Density and lattice parameter a across crystals of space group Pa-3

The following table covers 7 crystals of space group Pa-3 and gives their density and lattice parameter a as calculated with PET-MAD-S 1.6+D3(BJ) in UPET 0.3.1. We take the mean atomic mass from the formula. It is not a calculation result.

| crystal | density (g/cm³) | mean atomic mass (u) | a (Å) |
|---|---|---|---|
| TiO2 | 4.669 | 26.62 | 4.84 |
| SnO2 | 7.612 | 50.24 | 5.09 |
| HfO2 | 10.251 | 70.16 | 5.15 |
| N | 1.075 | 14.01 | 5.57 |
| HfS2 | 6.603 | 80.87 | 6.25 |
| HfSe2 | 7.928 | 112.14 | 6.56 |
| ZnN2O6 | 3.055 | 21.04 | 7.44 |

At 7.44 Å, the lattice parameter a of ZnN2O6 is the largest in the set. TiO2 has the smallest, 4.84 Å. In this set the mean atomic mass does not follow the lattice parameter a in any clear way. Down the group, the lattice parameter a grows steadily: HfO2 5.15 Å, HfS2 6.25 Å, HfSe2 6.56 Å.